This table gives 15 crystals that contain barium and their effective electron mass and electronic permittivity. All values come from PBE calculations run in VASP 6.6.1.

| crystal | structure | electron mass (mₑ) | electronic relative permittivity |
|---|---|---|---|
| BaCdSO | R3m | 0.23 | 5.969 |
| BaCl2 | fluorite | 0.40 | 2.869 |
| Ba4SeS3 | Pm-3m | 0.44 | 4.874 |
| BaSrHf2O6 | P4/mmm | 0.48 | 4.503 |
| Ba2TiSnO6 | P4mm | 0.51 | 5.078 |
| Ba2ZrHfO6 | P4/mmm | 0.51 | 4.755 |
| BaCaZr2O6 | Fm-3m | 0.52 | 4.759 |
| BaBrF | P4/nmm | 0.55 | 3.205 |
| Ba3CdF8 | Pm-3m | 0.59 | 2.463 |
| BaCaYTaO6 | F-43m | 0.60 | 4.551 |
| BaSrTi2O6 | I4mm | 0.63 | 5.894 |
| BaCaHf2O6 | Pmm2 | 0.65 | 4.412 |
| Ba2NF | P-3m1 | 0.68 | 5.717 |
| Ba2CaMoO6 | Fm-3m | 0.88 | 4.784 |
| Ba2Zr2TiPbO9 | P3m1 | 0.99 | 5.797 |

The smallest effective electron mass is found for BaCdSO, with 0.23 mₑ. The largest is found for Ba2Zr2TiPbO9, with 0.99 mₑ. These crystals show no clear trend in the electronic permittivity with the effective electron mass. Ba3CdF8 and BaCaYTaO6 show how the electronic permittivity can differ at a similar effective electron mass. The effective electron mass is 0.59 mₑ and 0.60 mₑ. The electronic permittivity is 2.463 and 4.551. Averaged over the 3 crystals that contain titanium, the effective electron mass is 0.71 mₑ. Averaged over the others, it is 0.54 mₑ.